Quantum ESPRESSO 7.5 was used to calculate the work function and density of states near the Fermi level of 12 films that contain oxygen with PBEsol, and the results were entered in the table.

| crystal | crystal structure | film | work function (eV) | DOS within 0.2 eV of the Fermi level (states/eV per atom) |
|---|---|---|---|---|
| NiO(001) | rock salt | 6.1 Å | 4.30 | 0.88 |
| Mo2As2O(0001) | R-3m | 18.9 Å | 4.79 | 0.83 |
| CoNiO2(11-20) | R-3m | 5.6 Å | 4.58 | 0.82 |
| FeO(101) | P4_2/mmc | 7.3 Å | 4.71 | 0.80 |
| NbRuO2(110) | – | 8 Å, Ru at the surface | 4.95 | 0.67 |
| HfWO4(010) | – | 10 Å, O at the surface | 3.37 | 0.66 |
| TiIrO4(100) | Cmmm | 9.6 Å | 5.93 | 0.62 |
| OsO2(100) | rutile | 11.2 Å | 5.39 | 0.50 |
| NbWO2(110) | – | 8 Å, W at the surface | 4.50 | 0.49 |
| RuWO4(010) | – | 14 Å, O at the surface | 5.30 | 0.43 |
| Ta2Se2O3(010) | – | 13 Å, Se at the surface | 4.43 | 0.41 |
| TiWO4(100) | Pmma | 3.9 Å | 4.48 | 0.20 |

Of the crystals listed, TiIrO4(100) had the largest work function, 5.93 eV, and HfWO4(010) had the smallest work function, 3.37 eV. Sorting the crystals by work function left their values of density of states near the Fermi level without any clear pattern. CoNiO2(11-20) and NbWO2(110) had nearly the same work function, 4.58 eV and 4.50 eV, but clearly different values of density of states near the Fermi level, 0.82 states/eV per atom and 0.49 states/eV per atom.